The table below lists the net spin moment per atom, degree of spin polarisation near the Fermi level and density of states near the Fermi level of 12 crystals of two elements, calculated with WC in FLEUR. The crystal structures had been relaxed beforehand with PBE, a different method from the one used here. The column with the mean atomic mass is derived from the formula, not from the calculated results.

\begin{tabular}{lrrrrr}
\hline
crystal & structure & mean atomic mass (u) & net moment per atom (μB) & degree of spin polarisation (\%) & DOS within 0.2 eV of the Fermi level (states/eV per atom) \\
\hline
CoIr & R-3m & 125.6 & 0.795 & 10 & 1.44 \\
Ni3Pd & P-6m2 & 70.6 & 0.591 & 81 & 2.12 \\
NiPd & CsCl type & 82.6 & 0.503 & 58 & 1.53 \\
Ni4N & Pm-3m & 49.8 & 0.302 & 51 & 1.59 \\
Ni5Pt & Cmmm & 81.4 & 0.599 & 74 & 1.65 \\
Ni7Pd & Fm-3m & 64.7 & 0.609 & 80 & 1.68 \\
MnNi3 & Cu3Au type & 57.8 & 1.162 & 7 & 1.08 \\
FePt5 & P-3m1 & 171.9 & 0.594 & 0 & 1.26 \\
VPd3 & I4/mmm & 92.6 & 0.233 & 67 & 0.98 \\
Co2Te3 & R-3 & 100.1 & 0.122 & 25 & 0.72 \\
NdO & zinc blende & 80.1 & 1.982 & 99 & 5.76 \\
Fe2Ni3 & P-3m1 & 57.6 & 1.407 & 63 & 1.17 \\
\hline
\end{tabular}

The lowest degree of spin polarisation near the Fermi level is obtained for FePt5 (0 %) and the highest degree of spin polarisation near the Fermi level for NdO (99 %). Degree of spin polarisation near the Fermi level and density of states near the Fermi level follow each other loosely: the crystals with a higher degree of spin polarisation near the Fermi level are mostly those with a higher density of states near the Fermi level. Exceptions exist, such as VPd3 compared with CoIr. The degree of spin polarisation near the Fermi level of VPd3 (67 %) is higher than that of CoIr (10 %), but its density of states near the Fermi level (0.98 states/eV per atom) is lower than 1.44 states/eV per atom. Averaged over the 4 crystals that contain palladium, the degree of spin polarisation near the Fermi level comes to 72 %, while the other crystals give a mean of 41 %.